Films that contain oxygen and their calculated electron affinity, ionisation energy and minimum direct gap

Listed below are the electron affinity, ionisation energy and minimum direct gap of 14 films that contain oxygen. The numbers come from calculations with HSE06 as the method and the unnamed code as the code. The geometries come from a prior relaxation with PBE, a method other than the one used for the properties.

```json
[
  {"crystal": "CuScO2(11-20)", "crystal structure": "P6_3/mmc", "film": "8.1 Å", "electron affinity (eV)": 1.510, "ionisation energy (eV)": 4.907, "minimum direct gap (eV)": 3.4},
  {"crystal": "InCuO2(11-20)", "crystal structure": "R-3m", "film": "10.1 Å", "electron affinity (eV)": 3.879, "ionisation energy (eV)": 5.256, "minimum direct gap (eV)": 1.4},
  {"crystal": "MgO(110)", "crystal structure": "rock salt", "film": "10.5 Å", "electron affinity (eV)": 2.104, "ionisation energy (eV)": 5.530, "minimum direct gap (eV)": 3.4},
  {"crystal": "Zn3GeO4(11-20)", "crystal structure": "R3m", "film": "8.5 Å", "electron affinity (eV)": 4.072, "ionisation energy (eV)": 6.070, "minimum direct gap (eV)": 2.2},
  {"crystal": "Mg2TiSnO6(0001)", "crystal structure": "–", "film": "9 Å, Sn at the surface", "electron affinity (eV)": 3.037, "ionisation energy (eV)": 6.628, "minimum direct gap (eV)": 3.6},
  {"crystal": "PbSbClO2(100)", "crystal structure": "Cmcm", "film": "11.4 Å", "electron affinity (eV)": 4.015, "ionisation energy (eV)": 6.764, "minimum direct gap (eV)": 2.7},
  {"crystal": "ScAlMgO4(11-20)", "crystal structure": "R3m", "film": "6.5 Å", "electron affinity (eV)": 1.733, "ionisation energy (eV)": 6.842, "minimum direct gap (eV)": 5.1},
  {"crystal": "Sr2HfSnO6(100)", "crystal structure": "I4/m", "film": "11.5 Å", "electron affinity (eV)": 2.858, "ionisation energy (eV)": 7.034, "minimum direct gap (eV)": 4.2},
  {"crystal": "ZnAlInO4(11-20)", "crystal structure": "R3m", "film": "6.6 Å", "electron affinity (eV)": 3.968, "ionisation energy (eV)": 7.195, "minimum direct gap (eV)": 3.3},
  {"crystal": "KSbO3(11-20)", "crystal structure": "R-3", "film": "11.0 Å", "electron affinity (eV)": 3.571, "ionisation energy (eV)": 7.476, "minimum direct gap (eV)": 3.9},
  {"crystal": "KBrO3(11-20)", "crystal structure": "R3m", "film": "12.1 Å", "electron affinity (eV)": 1.695, "ionisation energy (eV)": 7.476, "minimum direct gap (eV)": 5.8},
  {"crystal": "ScInO3(11-20)", "crystal structure": "R3c", "film": "8.2 Å", "electron affinity (eV)": 4.186, "ionisation energy (eV)": 7.493, "minimum direct gap (eV)": 3.3},
  {"crystal": "MgSnO3(11-20)", "crystal structure": "R-3", "film": "8.0 Å", "electron affinity (eV)": 5.041, "ionisation energy (eV)": 7.843, "minimum direct gap (eV)": 2.8},
  {"crystal": "SiO2(110)", "crystal structure": "C222_1", "film": "4.4 Å", "electron affinity (eV)": 2.383, "ionisation energy (eV)": 9.618, "minimum direct gap (eV)": 7.2}
]
```

The minimum direct gap spans from 1.4 eV for InCuO2(11-20) to 7.2 eV for SiO2(110). As a rule, where the electron affinity is larger, the minimum direct gap is smaller. The tendency does not hold for ScInO3(11-20) compared with InCuO2(11-20). With 4.186 eV its electron affinity is larger than the 3.879 eV of InCuO2(11-20), while its minimum direct gap of 3.3 eV is larger than 1.4 eV. The tendency is broken by SiO2(110) and CuScO2(11-20) as well. Here the larger electron affinity belongs to SiO2(110), 2.383 eV as opposed to 1.510 eV, whereas the minimum direct gap is larger for SiO2(110) (7.2 eV) than for CuScO2(11-20) (3.4 eV). A mean minimum direct gap of 2.7 eV is found for the 3 crystals that contain indium, compared with 4.0 eV for all others.